Calculated density of states near the Fermi level, mean nearest-neighbour distance, surface energy and work function of films with (100) faces that contain zirconium

The table covers 13 films with (100) faces that contain zirconium. Each row gives density of states near the Fermi level, mean nearest-neighbour distance, surface energy and work function as calculated with PBEsol, using GPAW.

| crystal | crystal structure | film | DOS within 0.2 eV of the Fermi level (states/eV per atom) | mean nearest-neighbour distance (Å) | surface energy (J/m²) | work function (eV) |
|---|---|---|---|---|---|---|
| ZrGe(100) | NiAs type | 9.4 Å | 0.6 | 2.69 | 1.622 | 4.2 |
| LiZrSiAs(100) | P4/nmm | 5.4 Å | 0.5 | 2.57 | 1.884 | 4.1 |
| ZrVP(100) | Pnma | 13.1 Å | 0.6 | 2.49 | 2.600 | 4.6 |
| Zr2SiGe(100) | Pmn2_1 | 5.7 Å | 0.4 | 2.58 | 1.878 | 3.8 |
| Zr3Ga2(100) | P4/mbm | 14.5 Å | 1.2 | 2.71 | 2.196 | 3.7 |
| ZrPtSi2(100) | Pmn2_1 | 8.1 Å | 0.4 | 2.53 | 1.382 | 4.2 |
| ZrHfAu4(100) | C2/m | 13.1 Å | 0.8 | 2.86 | 1.797 | 5.2 |
| RbZrFeAs2(100) | I-4m2 | 6.3 Å | 0.6 | 2.68 | 0.978 | 3.6 |
| ZrGa3(100) | I4/mmm | 3.9 Å | 0.7 | 2.64 | 1.656 | 4.0 |
| ZrTa2Ga9(100) | C2/m | 6.9 Å | 0.6 | 2.61 | 1.517 | 4.4 |
| LiZr(100) | P4/nmm | 9.0 Å | 0.9 | 2.93 | 1.221 | 3.1 |
| ZrTiSi3Ge(100) | C2 | 6.5 Å | 0.6 | 2.55 | 1.817 | 4.1 |
| Zr2Hf2CuAu(100) | C2/m | 22.5 Å | 1.0 | 2.83 | 2.503 | 4.0 |

- The mean nearest-neighbour distance is largest for LiZr(100), at 2.93 Å, and smallest for ZrVP(100), at 2.49 Å.
- I see a tendency for the density of states near the Fermi level to be higher in crystals whose mean nearest-neighbour distance is larger.
- Zr2SiGe(100) and ZrVP(100) go against this: Zr2SiGe(100) has the larger mean nearest-neighbour distance (2.58 Å against 2.49 Å), yet its density of states near the Fermi level is lower, 0.4 states/eV per atom against 0.6 states/eV per atom.